Below are 17 crystals that contain carbon with their formation energy and effective hole mass. All values were calculated in CP2K 2026.2 at the LDA level.

| crystal | formation energy (eV/atom) | hole mass (mₑ) |
|---|---|---|
| YAlCO (P6_3mc) | −1.81 | 0.66 |
| CaCN2 (R-3m) | −1.12 | 0.76 |
| SiC (P6_3mc) | −0.26 | 0.66 |
| Si7SnC8 (Pm) | −0.06 | 0.70 |
| ZrSiC2 (P3m1) | −0.02 | 0.52 |
| Si4SnC5 (I-4) | −0.01 | 0.50 |
| Si7PbC8 (Pm) | 0.04 | 0.65 |
| Si9C (I-4) | 0.06 | 0.36 |
| ZrSi5Ge2C4 (R3) | 0.06 | 0.46 |
| Si5PbC6 (Cm) | 0.11 | 0.64 |
| Si4PbC5 (I-4) | 0.12 | 0.51 |
| Si5Ge2SnC4 (R3) | 0.30 | 0.42 |
| Si3PbC4 (P3m1) | 0.34 | 0.60 |
| SiGeSnC3 (Cm) | 0.42 | 0.46 |
| Si5C7 (P1) | 0.73 | 0.36 |
| SiPbC2 (P3m1) | 0.81 | 0.43 |
| GePbC2 (P-4m2) | 0.97 | 0.28 |

Most crystals with a higher formation energy have a smaller effective hole mass, but the trend is not strict. Against the trend, Si3PbC4 has an effective hole mass of 0.60 mₑ, larger than the 0.36 mₑ of Si9C, even though its formation energy of 0.34 eV/atom is higher than the 0.06 eV/atom of Si9C. The same happens with Si5PbC6 against Si4SnC5. Si5PbC6 shows the higher formation energy, 0.11 eV/atom to −0.01 eV/atom, while its effective hole mass of 0.64 mₑ is larger than the 0.50 mₑ of Si4SnC5. Range of effective hole mass: from 0.28 mₑ for GePbC2 up to 0.76 mₑ for CaCN2.